### Band gap, ionisation energy, surface energy and electron affinity for a set of films that contain gallium

Using GPAW with LDA, I obtained band gap, ionisation energy, surface energy and electron affinity for 15 films that contain gallium. These are listed in the table.

| crystal | crystal structure | film | band gap (eV) | ionisation energy (eV) | surface energy (J/m²) | electron affinity (eV) |
|---|---|---|---|---|---|---|
| GaSb(110) | zinc blende | 8.6 Å | 0.559 | 4.6 | 0.663 | 4.03 |
| Ga2InSb3(100) | I-4m2 | 8.7 Å | 0.448 | 4.7 | 0.597 | 4.23 |
| GaInSb2(11-20) | P3m1 | 8.8 Å | 0.906 | 5.0 | 0.483 | 4.07 |
| GaIn2AsP2(010) | Imm2 | 6.1 Å | 0.361 | 5.0 | 0.903 | 4.69 |
| Ga2Te3(010) | Cc | 14.2 Å | 0.431 | 5.1 | 0.446 | 4.65 |
| AlGa2In2As5(010) | Cm | 6.1 Å | 0.214 | 5.2 | 0.777 | 5.02 |
| GaInSbAs(11-20) | R3m | 4.3 Å | 1.314 | 5.2 | 0.444 | 3.92 |
| AlGa4As5(010) | Cm | 6.0 Å | 0.146 | 5.3 | 0.861 | 5.13 |
| Ga3AsP2(010) | Imm2 | 11.7 Å | 0.845 | 5.3 | 0.975 | 4.47 |
| GaAs(10-10) | wurtzite | 3.4 Å | 1.743 | 5.5 | 0.592 | 3.75 |
| AlGaInAs3(11-20) | P3m1 | 4.1 Å | 1.603 | 5.5 | 0.627 | 3.93 |
| GaAl3As4(010) | Cm | 6.0 Å | 0.897 | 5.6 | 0.848 | 4.71 |
| Al2GaAsP2(11-20) | P3m1 | 7.8 Å | 1.150 | 5.7 | 0.963 | 4.52 |
| Al2GaP3(010) | Imm2 | 5.8 Å | 0.474 | 5.7 | 1.171 | 5.22 |
| GaAlP2(100) | Pmn2_1 | 5.8 Å | 1.074 | 5.9 | 1.003 | 4.80 |

- Crystals with a higher surface energy mostly have a larger electron affinity as well.
- An exception is GaSb(110): its surface energy (0.663 J/m²) is higher than that of Ga2Te3(010) (0.446 J/m²), yet its electron affinity (4.03 eV) is smaller than that of Ga2Te3(010) (4.65 eV).
- Comparing Ga3AsP2(010) with AlGa2In2As5(010) gives another exception. Ga3AsP2(010) has the higher surface energy, 0.975 J/m² compared with 0.777 J/m². Its electron affinity, however, is smaller, with 4.47 eV for Ga3AsP2(010) and 5.02 eV for AlGa2In2As5(010).
- The largest value of surface energy in this set, 1.171 J/m², is that of Al2GaP3(010). The smallest, 0.444 J/m², is that of GaInSbAs(11-20).
- The 5 crystals that contain phosphorus have a mean surface energy of 1.003 J/m². The others have a mean of 0.634 J/m².